## Density, band gap and mean nearest-neighbour distance calculated for crystals of space group Im-3m

Using VASP, the density, band gap and mean nearest-neighbour distance of the 7 crystals of space group Im-3m collected in this table were computed with rev-vdW-DF2. The mean atomic mass is not a calculated result but follows directly from the chemical formula.

| crystal | density (g/cm³) | band gap (eV) | mean nearest-neighbour distance (Å) | mean atomic mass (u) |
|---|---|---|---|---|
| SF6 | 2.5 | 5.71 | 1.5946 | 20.86 |
| MoF6 | 2.7 | 4.14 | 1.8456 | 29.99 |
| SCl6 | 2.3 | 0.00 | 2.2231 | 34.97 |
| WCl6 | 2.7 | 1.79 | 2.2984 | 56.65 |
| MoCl6 | 2.2 | 1.25 | 2.2985 | 44.09 |
| MoBr6 | 3.4 | 0.63 | 2.4692 | 82.20 |
| Ta3NbAl12 | 6.3 | 0.00 | 2.8152 | 59.97 |

The series MoF6 4.14 eV, MoCl6 1.25 eV, MoBr6 0.63 eV shows a steady fall of the band gap as one element is exchanged for those below it in its group. In most cases, a larger band gap goes together with a smaller mean nearest-neighbour distance. Compared with SCl6, MoCl6 has a larger band gap (1.25 eV vs. 0.00 eV) and still a larger mean nearest-neighbour distance (2.2985 Å vs. 2.2231 Å), contrary to the trend.